What follows are the calculated ionisation energy and band gap of 8 films that contain magnesium. The method was optB88-vdW, and the program was SIESTA 5.4.2. The atomic positions and cells come from an earlier relaxation with PBEsol.

```
crystal          crystal structure                    film  ionisation energy (eV)  band gap (eV)
ScAlMgO4(11-20)                R3m                   8.1 Å                     5.8            3.8
MgSe(11-20)               wurtzite                   8.4 Å                     6.6            3.1
MgCdTe2(110)                 I-42d                   6.9 Å                     5.6            2.1
MgZnPI(11-20)                 P3m1                   6.4 Å                     5.2            1.7
MgZnHg3Te5(100)               Imm2                   9.1 Å                     5.3            1.3
MgZn2P2(11-20)                   –  8 Å, Zn at the surface                     4.7            1.0
Mg2SiSnN4(100)                 I-4                   4.7 Å                     4.5            0.9
MgZnCdP2(11-20)                  –  8 Å, Cd at the surface                     4.4            0.4
```

- Look down the table, and a pattern appears. A higher ionisation energy generally goes with a larger band gap.
- MgSe(11-20) and ScAlMgO4(11-20) go against this tendency. MgSe(11-20) has the higher ionisation energy, 6.6 eV against 5.8 eV. Yet its band gap is smaller, 3.1 eV against 3.8 eV.
- The mean ionisation energy comes to 4.8 eV for the 3 crystals that contain phosphorus. It comes to 5.6 eV for all the others.